Calculated change in volume per atom and distance to the site's neighbours of point defects in crystals that contain tungsten

This table lists the change in volume per atom and distance to the site's neighbours of 11 point defects in crystals that contain tungsten. All values were calculated with PET-MAD-S 1.6+D3(BJ) in UPET 0.3.1.

```
crystal    crystal structure                      defect  change in volume (%)  mean distance to neighbours (Å)
W2TeS3                  P3m1   P-doped, cell of 24 atoms                 -0.06                           2.4347
WMoSe2S2                 R3m  Cl-doped, cell of 24 atoms                  0.08                           2.4902
W4TeSe6S                P3m1   I-doped, cell of 48 atoms                  0.08                           2.7275
W2SeS3                 P-3m1                    4.17% As                  0.34                           2.5492
WS2                      R3m                     14.3% V                 -0.69                           2.3600
WMoS4                  P-6m2                     11.1% V                 -0.24                           2.3558
W3SeS5                    Cm  Nb-doped, cell of 27 atoms                  0.78                           2.4726
WMo3S8                  Pmm2                    16.7% Cr                 -0.45                           2.3318
WMoTe2Se2               Imm2                     12.5% P                 -0.93                           2.4182
W3MoSe4S4                 Pm  Cl-doped, cell of 24 atoms                  0.14                           2.4908
WMo3Se5S3               P3m1                     16.7% N                 -2.74                           2.0763
```

Now compare distance to the site's neighbours and change in volume per atom. Crystals with a larger distance to the site's neighbours mostly have a larger change in volume per atom as well. This is a tendency, not a strict rule. Not every pair follows the trend. For I-doped W4TeSe6S the distance to the site's neighbours is 2.7275 Å and the change in volume per atom is 0.08 %. For Nb-doped W3SeS5 they are 2.4726 Å and 0.78 %. So I-doped W4TeSe6S has the larger distance to the site's neighbours, but its change in volume per atom is smaller. Another exception is WMoTe2Se2 with 12.5% P compared with WMoS4 with 11.1% V. The distance to the site's neighbours of WMoTe2Se2 with 12.5% P is larger (2.4182 Å vs. 2.3558 Å). Its change in volume per atom, however, is smaller (-0.93 % vs. -0.24 %). For Nb-doped W3SeS5 the change in volume per atom is 0.78 %. No crystal in the table goes above that. For WMo3Se5S3 with 16.7% N it is -2.74 %, and none goes below.